The following table gathers 10 crystals of four elements, together with their mean nearest-neighbour distance, maximum zone-centre phonon frequency without LO shift and Poisson's ratio as calculated at the Stillinger-Weber level in LAMMPS 22 Jul 2025.

| crystal | structure | mean nearest-neighbour distance (Å) | max. phonon at Γ, no LO shift (cm⁻¹) | Poisson's ratio |
|---|---|---|---|---|
| Cd5HgTe4Se2 | P3m1 | 2.710 | 237 | 0.2993 |
| Cd2HgTe2Se | I-4m2 | 2.720 | 239 | 0.3054 |
| Zn2CdTe2Se | I-4m2 | 2.597 | 302 | 0.3131 |
| Zn3Cd3Te5S | P3m1 | 2.632 | 344 | 0.3069 |
| Cd6Te3Se2S | Pm | 2.640 | 347 | 0.2779 |
| Cd2Hg2SeS3 | Cm | 2.544 | 364 | 0.2866 |
| Zn4TeSe2S | P-42m | 2.439 | 412 | 0.3088 |
| Zn2Cd2SeS3 | Cm | 2.428 | 432 | 0.2758 |
| Zn3HgSe2S2 | Cm | 2.420 | 434 | 0.3245 |
| Zn5CdSe3S3 | Cm | 2.395 | 443 | 0.3078 |

If you plot the mean nearest-neighbour distance against the maximum zone-centre phonon frequency without LO shift, most points follow a falling trend, so a higher maximum zone-centre phonon frequency without LO shift usually means a smaller mean nearest-neighbour distance. You can see an exception in Cd6Te3Se2S and Zn2CdTe2Se: Cd6Te3Se2S has the higher maximum zone-centre phonon frequency without LO shift of the two, 347 cm⁻¹ compared with 302 cm⁻¹, and still its mean nearest-neighbour distance (2.640 Å) is larger than that of Zn2CdTe2Se (2.597 Å). As for the maximum zone-centre phonon frequency without LO shift, the two ends of the range are marked by Zn5CdSe3S3 with 443 cm⁻¹ and by Cd5HgTe4Se2 with 237 cm⁻¹.

Whether all of these crystals can be made is not something these calculations reveal, and some exist only on paper.